Density and band gap of crystals of four elements

The table lists the density and band gap of 13 crystals of four elements, calculated with r2SCAN in VASP.

```
crystal,density (g/cm³),band gap (eV)
KScSiO4 (P6_3),2.497,4.80
Sr2NbInO6 (Fm-3m),5.806,4.15
Tl2GeSnCl6 (Pm),4.469,3.36
YAlBN3 (P3m1),4.152,1.95
BaMgS2O7 (Ama2),4.039,0.86
Ta3Nb2VN3 (Cm),11.727,0.00
Ti2VWO8 (Cmm2),5.947,0.00
Zr2Ta3NbN3 (Cm),11.251,0.00
Ba2CuAuAs2 (P-6m2),7.162,0.00
ReW2TeO12 (Pmmm),6.700,0.00
PtGeTeS (R3m),8.809,0.00
Nb2MoCN2 (P-6m2),8.248,0.00
W3MoSi7Ge (Amm2),9.312,0.00
```

The band gap and the density broadly move in opposite directions: where the band gap is larger, the density is mostly lower. The trend does not hold everywhere. Compared with BaMgS2O7, Sr2NbInO6 has a larger band gap (4.15 eV against 0.86 eV), but its density is higher (5.806 g/cm³ against 4.039 g/cm³). The density ranges from 2.497 g/cm³ for KScSiO4 to 11.727 g/cm³ for Ta3Nb2VN3. These calculations say nothing about whether each crystal can be made, and some of the crystals exist only on paper.